Crystals of space group P-6m2, calculated Sommerfeld coefficient, quasiparticle mass enhancement and maximum lasting d-shell moment

For 14 crystals of space group P-6m2, Sommerfeld coefficient, quasiparticle mass enhancement and maximum lasting d-shell moment were calculated with PBEsol+DMFT using w2dynamics. The results are tabulated below. Before the calculations, each structure was relaxed with r2SCAN. The calculations assume a paramagnet at 600 K.

<table>
<tr><th>crystal</th><th>Sommerfeld coefficient γ (mJ/(K²·mol of atoms))</th><th>mass enhancement</th><th>max. lasting moment of a d shell (μB)</th></tr>
<tr><td>W2Mo3N5</td><td>1.4</td><td>1.09</td><td>0.13</td></tr>
<tr><td>W3MoN4</td><td>1.3</td><td>1.04</td><td>0.13</td></tr>
<tr><td>TaNbC2</td><td>0.9</td><td>1.03</td><td>0.05</td></tr>
<tr><td>Pd3Pt</td><td>6.3</td><td>1.18</td><td>0.12</td></tr>
<tr><td>NbMoN2</td><td>1.4</td><td>1.10</td><td>0.08</td></tr>
<tr><td>TaMoN2</td><td>1.3</td><td>1.09</td><td>0.11</td></tr>
<tr><td>Ti2W3N5</td><td>0.7</td><td>1.06</td><td>0.04</td></tr>
<tr><td>TiCu7</td><td>1.5</td><td>1.28</td><td>0.49</td></tr>
<tr><td>V3MoN4</td><td>1.0</td><td>1.20</td><td>0.08</td></tr>
<tr><td>Ta2Nb2VN5</td><td>0.1</td><td>1.12</td><td>0.04</td></tr>
<tr><td>TaRh6Mo</td><td>1.9</td><td>1.16</td><td>0.08</td></tr>
<tr><td>VMoN2</td><td>1.5</td><td>1.19</td><td>0.15</td></tr>
<tr><td>Cr3W2N5</td><td>3.8</td><td>2.06</td><td>1.73</td></tr>
<tr><td>TaAlMoC</td><td>1.0</td><td>1.06</td><td>0.08</td></tr>
</table>

A larger maximum lasting d-shell moment generally goes with a larger Sommerfeld coefficient in this set. Against this tendency, W3MoN4 has a larger maximum lasting d-shell moment than TaRh6Mo (0.13 μB against 0.08 μB) and still a smaller Sommerfeld coefficient (1.3 mJ/(K²·mol of atoms) against 1.9 mJ/(K²·mol of atoms)).

Likewise, TiCu7 combines a larger maximum lasting d-shell moment than Pd3Pt (0.49 μB versus 0.12 μB) with a smaller Sommerfeld coefficient (1.5 mJ/(K²·mol of atoms) versus 6.3 mJ/(K²·mol of atoms)). The Sommerfeld coefficient is largest for Pd3Pt, at 6.3 mJ/(K²·mol of atoms), and smallest for Ta2Nb2VN5, at 0.1 mJ/(K²·mol of atoms). Down the group, the Sommerfeld coefficient declines steadily: VMoN2 1.5 mJ/(K²·mol of atoms), NbMoN2 1.4 mJ/(K²·mol of atoms), TaMoN2 1.3 mJ/(K²·mol of atoms).